This table gives calculated values of lattice parameter a, minimum direct gap and density for 8 crystals with the rutile structure. The calculations were done with r2SCAN+rVV10 in VASP. The mean atomic mass is included for comparison. It follows from the formula rather than from the calculations.

| crystal | a (Å) | minimum direct gap (eV) | mean atomic mass (u) | density (g/cm³) |
|---|---|---|---|---|
| Te2C | 6.85 | 1.6 | 89.07 | 4.12 |
| SnO2 | 4.75 | 1.8 | 50.24 | 6.91 |
| TiO2 | 4.59 | 2.2 | 26.62 | 4.26 |
| CS2 | 5.21 | 3.1 | 25.38 | 1.61 |
| MgC2 | 3.93 | 3.2 | 16.11 | 2.13 |
| ZrO2 | 4.86 | 4.1 | 41.07 | 5.32 |
| HfO2 | 4.81 | 4.5 | 70.16 | 9.45 |
| SiO2 | 4.17 | 6.5 | 20.03 | 4.28 |

The lattice parameter a and the mean atomic mass tend to rise together in this table, although not without exception. Compare CS2 with SnO2. Although CS2 has the larger lattice parameter a of the two (5.21 Å and 4.75 Å), its mean atomic mass of 25.38 u is lower than the 50.24 u of SnO2. Of the crystals in the table, Te2C has the largest lattice parameter a, at 6.85 Å, and MgC2 has the smallest, at 3.93 Å.